For 10 crystals of space group Pm that contain oxygen, the formation energy, density and minimum direct gap shown below come from calculations with PBE, run in VASP. The mean atomic mass is not a result of the calculations. It follows directly from the chemical formula.

| crystal | formation energy (eV/atom) | density (g/cm³) | mean atomic mass (u) | minimum direct gap (eV) |
|---|---|---|---|---|
| La3LuO6 | −3.4636 | 7.1 | 68.77 | 4.069 |
| CdSnO2 | −1.0931 | 6.1 | 65.78 | 0.661 |
| ZnCdSn2O4 | −1.1560 | 5.9 | 59.90 | 0.860 |
| La2YScO6 | −3.4552 | 5.0 | 50.77 | 3.602 |
| BaTiSO2 | −2.5244 | 4.4 | 49.85 | 1.759 |
| MgZnCd2O4 | −1.5118 | 5.4 | 47.31 | 0.538 |
| ZrMoO5 | −2.4992 | 4.5 | 38.17 | 1.273 |
| Y2SiGeO7 | −2.9159 | 4.3 | 35.50 | 4.208 |
| YAl3O6 | −3.0174 | 3.9 | 26.58 | 3.680 |
| ZrSi3O8 | −2.7546 | 2.9 | 25.29 | 4.010 |

By and large, the higher the density, the higher the mean atomic mass. MgZnCd2O4 and La2YScO6 go against this tendency. MgZnCd2O4 has the higher density (5.4 g/cm³ against 5.0 g/cm³), yet its mean atomic mass is lower than that of La2YScO6: 47.31 u compared with 50.77 u. Although the atoms of La2YScO6 are heavier, it is the less dense of the two, because they take up more room: 16.80 Å³ per atom against 14.50 Å³ for MgZnCd2O4.

Volumes from PBE usually come out slightly larger than measured ones, so its densities run slightly too low. Calculations of this kind cannot tell whether all of these crystals can actually be made, and some of them exist only on paper.